## Comparison of defect formation energy and maximum gap near the Fermi level across point defects in crystals that contain zinc

Listed below are 10 point defects in crystals that contain zinc with their defect formation energy and maximum gap near the Fermi level. All values were computed with PBEsol using VASP.

| crystal | crystal structure | defect | defect formation energy (eV) | max. gap near the Fermi level (eV) |
|---|---|---|---|---|
| Ba2ZnMoO6 | Fm-3m | Mo vacancy, cell of 39 atoms | 15.7 | 1.889 |
| ZnAl3GaCdO8 | R3m | O vacancy (next to 3 Al and 1 Zn), cell of 27 atoms | 6.1 | 1.510 |
| Zn2SnO4 | spinel | Zn vacancy, cell of 27 atoms | 5.6 | 0.434 |
| Mg3ZnO4 | Cmmm | Zn vacancy, cell of 31 atoms | 5.3 | 3.551 |
| MgZn2O3 | I-4m2 | O vacancy (next to 4 Zn), −2.4% biaxial strain in the (001) plane, cell of 29 atoms | 3.7 | 2.320 |
| HgZnTe2 | R3m | Te-on-Zn antisite, cell of 28 atoms | 2.2 | 0.344 |
| ZnGeN2 | R3m | N vacancy (next to 1 Ge and 3 Zn), cell of 27 atoms | 1.1 | 0.703 |
| MgZn3HgS5 | R3m | S vacancy (next to 3 Hg and 1 Zn), cell of 29 atoms | 1.0 | 1.662 |
| K4ZnAs2 | R-3m | K interstitial, cell of 29 atoms | 0.6 | 0.667 |
| MgZnO2 | P3m1 | Mg-on-Zn antisite, cell of 36 atoms | -2.4 | 1.873 |

Within this set, the maximum gap near the Fermi level does not follow the defect formation energy in any recognizable way. All defects are taken as neutral, and their energies are for atoms exchanged with the pure elements.